The substitution energy and gap between filled and empty levels of 15 molybdenum-doped crystals were computed at the r2SCAN level with VASP 6.6.1. The table below collects the results.

| crystal | crystal structure | defect | substitution energy (eV) | gap between filled and empty levels (eV) |
|---|---|---|---|---|
| TaNb3As2P2 | Cm | Mo-doped, cell of 24 atoms | 1.02 | 0.00 |
| Nb2AsP | Cm | Mo-doped, cell of 24 atoms | 1.02 | 0.00 |
| InSb | zinc blende | Mo-doped, cell of 32 atoms | 3.04 | 0.00 |
| AgReO4 | I4_1/a | Mo-doped, cell of 24 atoms | -0.23 | 0.00 |
| Na3SbSeS3 | R3m | Mo-doped, cell of 32 atoms | -0.62 | 0.00 |
| LaTaO4 | P2_1/c | Mo-doped, cell of 24 atoms | 4.01 | 0.56 |
| GaP | zinc blende | Mo-doped, cell of 32 atoms | 2.41 | 0.00 |
| YTaO4 | P2/c | Mo-doped, cell of 24 atoms | 3.81 | 0.69 |
| SiC | P6_3mc | Mo-doped, cell of 48 atoms | 3.99 | 0.50 |
| TaNbN2 | Cmc2_1 | Mo-doped, cell of 32 atoms | 1.50 | 0.00 |
| GaCuSe2 | I-42d | Mo-doped, cell of 32 atoms | 2.31 | 0.09 |
| LuScTa2O8 | P2 | Mo-doped, cell of 24 atoms | 4.03 | 0.80 |
| LaAlO3 | R-3c | Mo-doped, cell of 40 atoms | 4.97 | 1.94 |
| VSe | Cmcm | Mo-doped, cell of 32 atoms | 2.48 | 0.29 |
| Ba2LaTaO6 | R-3 | Mo-doped, cell of 40 atoms | 4.02 | 0.34 |

The 3 crystals that contain lanthanum had a mean gap between filled and empty levels of 0.95 eV, the others one of 0.20 eV. Crystals with a larger gap between filled and empty levels mostly had a higher substitution energy as well. Mo-doped YTaO4 was an exception when compared with Mo-doped Ba2LaTaO6. Its gap between filled and empty levels was larger, 0.69 eV against 0.34 eV, and yet its substitution energy was lower, 3.81 eV against 4.02 eV.

Each defect was neutral, and its energy was calculated for atoms exchanged with the pure elements.